### The elastic constants C11 of crystals of three elements

The table below lists the elastic constants C11 of 10 crystals of three elements, which I calculated with PET-MAD-S 1.6 in UPET. The mean atomic mass in the table is not a result of the calculations. It follows directly from the formula.

```
crystal          structure  C11 (GPa)  mean atomic mass (u)
HfWN2                P-6m2        520                 97.59
Al2RhRu            Heusler        327                 64.49
TiVC2                P-4m2        307                 30.71
SnPbO3    cubic perovskite        300                 74.78
AlGa2As3              P3m1        127                 65.20
LiIn2Ru            Heusler        125                 84.41
In4AuIr               R-3m        117                141.41
LiY6Al               P-6m2         66                 70.92
Sc2AlAg              F-43m         63                 56.19
AlGa3Bi4             P-43m         62                134.01
```

I can make out no clear relation between mean atomic mass and elastic constant C11 in this table. The mean elastic constant C11 is 129 GPa for the 5 crystals that contain aluminium and 274 GPa for all others. Al2RhRu and AlGa2As3 have nearly the same mean atomic mass (64.49 u and 65.20 u), but their elastic constant C11 differs clearly: 327 GPa against 127 GPa. I find the highest elastic constant C11 for HfWN2, at 520 GPa, and the lowest for AlGa3Bi4, at 62 GPa.